Using the unnamed code with HSE06, we obtained the band gap, mean nearest-neighbour distance and electron affinity of 15 films that contain oxygen, listed below.

```
crystal,crystal structure,film,band gap (eV),mean nearest-neighbour distance (Å),electron affinity (eV)
CuWO4(010),P2/c,16.6 Å,2.831,1.843,6.3
LaBiO4(001),C2/c,10.3 Å,2.279,2.111,4.4
Mg2V2O7(110),C2/m,10.1 Å,4.620,1.753,4.0
AlWO4(110),C2/m,4.8 Å,2.174,1.823,3.5
TaGaO4(001),P2/c,7.4 Å,4.608,1.891,3.2
CaSnO3(11-20),R-3,5.5 Å,3.873,2.046,3.1
SrCoGe2O6(001),C2/c,5.3 Å,3.848,1.821,2.9
MgGeO3(10-11),R-3,16.4 Å,4.341,1.866,2.7
ScTaO4(110),P2/c,7.3 Å,5.073,1.879,2.7
TeO2(100),P4_12_12,7.3 Å,4.248,1.856,2.3
CaMoO4(101),I4_1/a,4.7 Å,6.076,1.837,2.2
ZrO2(110),P2_1/c,3.6 Å,5.408,1.978,2.1
MgSiO3(110),Cmcm,10.3 Å,5.138,1.795,2.0
SrCa4O5(010),C2/m,3.4 Å,3.345,2.156,1.2
CaO2(010),C2/c,8.9 Å,3.166,1.746,1.1
```

We find no clear connection between the mean nearest-neighbour distance and the electron affinity in this set. With almost equal mean nearest-neighbour distances of 1.753 Å and 1.746 Å, Mg2V2O7(110) and CaO2(010) still differ clearly in electron affinity: 4.0 eV against 1.1 eV.